# Comparison of silicon-doped crystals by change in volume per atom and distance to the site's neighbours

Runs with PBEsol in GPAW give the change in volume per atom and distance to the site's neighbours of 9 silicon-doped crystals shown below.

| crystal | crystal structure | defect | change in volume (%) | mean distance to neighbours (Å) |
|---|---|---|---|---|
| Li3AlH6 | R-3 | Si-doped, cell of 40 atoms | 0.29 | 1.660 |
| Ga2InAs3 | Cmc2_1 | Si-doped, cell of 24 atoms | -0.25 | 2.417 |
| AlBN2 | Pmc2_1 | Si-doped, cell of 32 atoms | 2.77 | 1.811 |
| GaInAs2 | P-4m2 | Si-doped, cell of 32 atoms | 0.29 | 2.423 |
| BN | zinc blende | Si-doped, cell of 54 atoms | 3.85 | 1.820 |
| GaB2As3 | P3m1 | Si-doped, cell of 24 atoms | 3.96 | 2.371 |
| Ge7Sn | Cm | Si-doped, cell of 32 atoms | -0.49 | 2.445 |
| AlGa | R-3m | Si-doped, cell of 32 atoms | -0.44 | 2.857 |
| AlBAs2 | Cm | Si-doped, cell of 32 atoms | 2.45 | 2.389 |

A larger distance to the site's neighbours mostly comes with a smaller change in volume per atom. Exceptions exist, among them Si-doped GaB2As3 and Si-doped Li3AlH6. The distance to the site's neighbours of Si-doped GaB2As3 is larger (2.371 Å versus 1.660 Å), while its change in volume per atom is larger (3.96 % versus 0.29 %). The crystals Si-doped Ga2InAs3 and Si-doped GaB2As3 have nearly the same distance to the site's neighbours, 2.417 Å and 2.371 Å, but clearly different changes in volume per atom, -0.25 % and 3.96 %.